Table of Poisson's ratio and band gap for crystals that contain lead

The table lists the Poisson's ratio and band gap of 10 crystals that contain lead, calculated with r2SCAN in the unnamed plane-wave code.

\begin{tabular}{lrrr}
\hline
crystal & structure & Poisson's ratio & band gap (eV) \\
\hline
CsPbI3 & cubic perovskite & 0.2976 & 1.711 \\
NbPb2 & P6\_222 & 0.2744 & 0.000 \\
GaPb2SbO6 & P4/mmm & 0.2632 & 1.397 \\
CsPbBr3 & cubic perovskite & 0.3104 & 2.033 \\
Cd3PbTe4 & Pm-3m & 0.2908 & 0.000 \\
CdPb5S6 & C2/m & 0.2883 & 1.131 \\
PbS & rock salt & 0.2673 & 0.692 \\
PbSnS2 & P4/mmm & 0.2692 & 0.000 \\
WPb2 & P6\_422 & 0.3443 & 0.000 \\
Si2Ge4SnPb & Cm & 0.2217 & 0.000 \\
\hline
\end{tabular}

At the ends of the range of the Poisson's ratio stand WPb2 (0.3443) and Si2Ge4SnPb (0.2217). No clear relation between the Poisson's ratio and the band gap is found in this table. For Cd3PbTe4 (0.2908) and CdPb5S6 (0.2883), the Poisson's ratio is nearly the same, whereas the band gap is 0.000 eV for the former and 1.131 eV for the latter.